Calculated net spin moment per atom and volume per atom for crystals of four elements

Collected here are 18 crystals of four elements together with their net spin moment per atom and volume per atom, as calculated in VASP with PBE+U. The mean atomic mass listed here follows from the formula and is not an outcome of the calculations.

```
crystal              net moment per atom (μB)  volume per atom (Å³)  mean atomic mass (u)
Gd4Sc5Ag5Ge8 (Immm)                     1.390                  21.0                  89.7
CsVTlO3 (Cmcm)                          0.167                  20.9                  72.7
MnPbBiO5 (C2/m)                         0.250                  15.6                  68.9
SrNi3Pb4O12 (R3)                        0.298                  13.3                  64.2
RbVW2O8 (C2/m)                          0.000                  19.1                  52.7
Ba4TiV2O10 (I4/mmm)                     0.118                  14.1                  50.5
MnCuHgF6 (P-31c)                        0.444                  14.3                  48.1
KMnAgO2 (Ama2)                          0.000                  16.9                  46.8
ScCo2BiO6 (R3)                          0.000                  11.6                  46.8
Rb3MnGe2O7 (C2/c)                       0.308                  19.4                  43.7
RbKNiO2 (C2/c)                          0.000                  19.4                  43.1
Sr2CrMoO6 (P-1)                         0.200                  12.5                  41.9
SrYNi2O5 (P4/mmm)                       0.333                  12.4                  41.5
GdYV2O8 (I-4m2)                         0.583                  14.0                  39.7
Cr2CdNiO6 (P1)                          0.600                  10.9                  37.1
SrCr4Ni3O12 (Im-3)                      0.102                  10.2                  33.2
MgCrCu2F7 (Imma)                        0.273                  13.1                  30.6
NaV3AlO8 (Cm)                           0.231                  10.9                  25.4
```

Knowing the net spin moment per atom of one of these crystals tells us little about its mean atomic mass. Averaged over the 15 crystals that contain oxygen, the net spin moment per atom comes to 0.213 μB. For the remaining crystals the mean is 0.702 μB. The calculations treat all candidates alike, but they do not show whether each can be made, and some of these crystals are purely hypothetical.